# Films with (11-20) faces: band gap, ionisation energy and electron affinity

I ran r2SCAN calculations in VASP for 9 films with (11-20) faces. The table gives their band gap, ionisation energy and electron affinity. Before these calculations, the structures were relaxed with PBEsol.

| crystal | crystal structure | film | band gap (eV) | ionisation energy (eV) | electron affinity (eV) |
|---|---|---|---|---|---|
| B4PN3(11-20) | P3m1 | 4.0 Å | 0.5 | 5.22 | 4.690 |
| Al2Ga3P5(11-20) | R3m | 5.8 Å | 0.7 | 5.74 | 5.083 |
| K4HgP2(11-20) | R-3m | 8.4 Å | 0.7 | 2.83 | 2.138 |
| Ca2IN(11-20) | R-3m | 7.5 Å | 1.7 | 3.47 | 1.771 |
| Pb2SeS(11-20) | P3m1 | 10.1 Å | 1.7 | 4.51 | 2.764 |
| Al5As2P3(11-20) | R3m | 3.9 Å | 2.4 | 6.13 | 3.686 |
| LaAlH6(11-20) | R-3m | 16.1 Å | 2.7 | 5.65 | 2.958 |
| MgSe(11-20) | wurtzite | 8.4 Å | 3.5 | 6.67 | 3.144 |
| Al2O3(11-20) | R-3c | 7.2 Å | 3.9 | 7.24 | 3.342 |

Al2O3(11-20) comes out with the largest band gap, 3.9 eV. At the other end is B4PN3(11-20), with 0.5 eV. Crystals with a larger band gap mostly have a higher ionisation energy as well. It is a tendency, not a strict rule. Against this, Ca2IN(11-20) has a larger band gap than B4PN3(11-20) (1.7 eV against 0.5 eV). Its ionisation energy, 3.47 eV, is lower than that of B4PN3(11-20), 5.22 eV.